Overview of density of states near the Fermi level and work function in films with (101) faces

The table below lists the density of states near the Fermi level and work function of 11 films with (101) faces, all calculated with LDA in CP2K 2026.2. The structures used here were relaxed beforehand with r2SCAN.

| crystal | crystal structure | film | DOS within 0.2 eV of the Fermi level (states/eV per atom) | work function (eV) |
|---|---|---|---|---|
| NiSi(101) | P4/mmm | 10.1 Å | 0.416 | 4.876 |
| YTi2S4I(101) | P4/mmm | 4.1 Å | 0.909 | 4.805 |
| TlNi2S2(101) | I4/mmm | 3.6 Å | 0.663 | 4.705 |
| Al2Cu(101) | I4/mcm | 7.5 Å | 0.363 | 4.629 |
| TiSb2(101) | I4/mcm | 10.8 Å | 0.676 | 4.556 |
| TiAl(101) | P4/mmm | 9.2 Å | 1.250 | 4.468 |
| Al4Ni5Cu(101) | P4/mmm | 11.3 Å | 0.529 | 4.354 |
| Zr2Fe(101) | I4/mcm | 10.4 Å | 1.254 | 4.012 |
| CrAl(101) | P4/nmm | 10.6 Å | 0.692 | 3.856 |
| Zr2Ni(101) | I4/mcm | 4.0 Å | 1.262 | 3.803 |
| Sc2Sb(101) | P4/nmm | 3.7 Å | 2.107 | 2.579 |

Among the crystals in the table, NiSi(101) has the largest work function at 4.876 eV, and Sc2Sb(101) has the smallest at 2.579 eV. As a rule of thumb for this set, the higher the density of states near the Fermi level, the smaller the work function, with some exceptions. The trend does not hold for YTi2S4I(101) and Al4Ni5Cu(101). YTi2S4I(101) has a higher density of states near the Fermi level than Al4Ni5Cu(101) (0.909 states/eV per atom and 0.529 states/eV per atom). Its work function of 4.805 eV is still larger than the 4.354 eV of Al4Ni5Cu(101).